## Calculated change in volume per atom and distance to the site's neighbours of point defects in crystals that contain germanium

In what follows, 12 point defects in crystals that contain germanium are compared by their change in volume per atom and distance to the site's neighbours, all calculated with PBE in GPAW 26.7.0.

```
crystal,crystal structure,defect,change in volume (%),mean distance to neighbours (Å)
CaBe2Ge2,P4/nmm,"Zr-doped, cell of 40 atoms",-1.372,3.081
SiGe2Sn,P3m1,"Sb-doped, cell of 36 atoms",1.758,2.747
HfTi3Si2Ge2,Pm,16.7% Ta,0.104,2.739
Si3Ge4Pb,Amm2,"Bi-doped, cell of 32 atoms",1.048,2.720
CoGe,P2_13,"As-doped, cell of 32 atoms",0.260,2.674
SiGe,zinc blende,12.5% In,3.802,2.565
Si3Ge5,Cm,8.33% P,0.351,2.454
Si4GeC3,Cm,16.7% As,8.571,2.414
Si2Ge2C,R3m,"Al-doped, cell of 30 atoms",-0.531,2.398
Si3Ge3C2,R3m,"Ga-doped, cell of 32 atoms",0.882,2.285
GeSnO4,Cmmm,"Bi-doped, cell of 24 atoms",6.736,2.183
ZnGeN2,P3m1,11.1% Al,0.146,1.908
```

Across the table, the distance to the site's neighbours is largest for Zr-doped CaBe2Ge2 (3.081 Å) and smallest for ZnGeN2 with 11.1% Al (1.908 Å). Judging from this table, the distance to the site's neighbours says little about the change in volume per atom. Although Si4GeC3 with 16.7% As and Al-doped Si2Ge2C are almost alike in distance to the site's neighbours, at 2.414 Å and 2.398 Å, their changes in volume per atom of 8.571 % and -0.531 % are clearly apart.